Below are 8 crystals of space group I-42d that contain phosphorus. The lattice parameter a and elastic constant C33 in the table come from PET-OMAD-S calculations run in UPET.

\begin{tabular}{lrr}
\hline
crystal & a (Å) & C33 (GPa) \\
\hline
ZnSiP2 & 5.354 & 134.57 \\
ZnGeP2 & 5.427 & 122.57 \\
ZnSnP2 & 5.621 & 103.14 \\
CuSnP2 & 5.468 & 97.06 \\
Ga2SbP & 5.777 & 95.27 \\
CdGeP2 & 5.718 & 94.17 \\
CdSnP2 & 5.886 & 87.15 \\
SiSnP2 & 6.452 & 31.63 \\
\hline
\end{tabular}

SiSnP2 sits at the low end with an elastic constant C33 of 31.63 GPa, and ZnSiP2 at the high end with 134.57 GPa. The elastic constant C33 and the lattice parameter a tend to move in opposite directions in this table. ZnSnP2 and CuSnP2 go against this: the elastic constant C33 of ZnSnP2 is higher (103.14 GPa against 97.06 GPa), yet its lattice parameter a is larger (5.621 Å against 5.468 Å). Split the table into the 3 crystals that contain zinc and the others: the mean elastic constant C33 is 120.09 GPa for the first group and 81.06 GPa for the second. Replacing one element by the next one down its group decreases the elastic constant C33 at each step: ZnSiP2 134.57 GPa, ZnGeP2 122.57 GPa, ZnSnP2 103.14 GPa.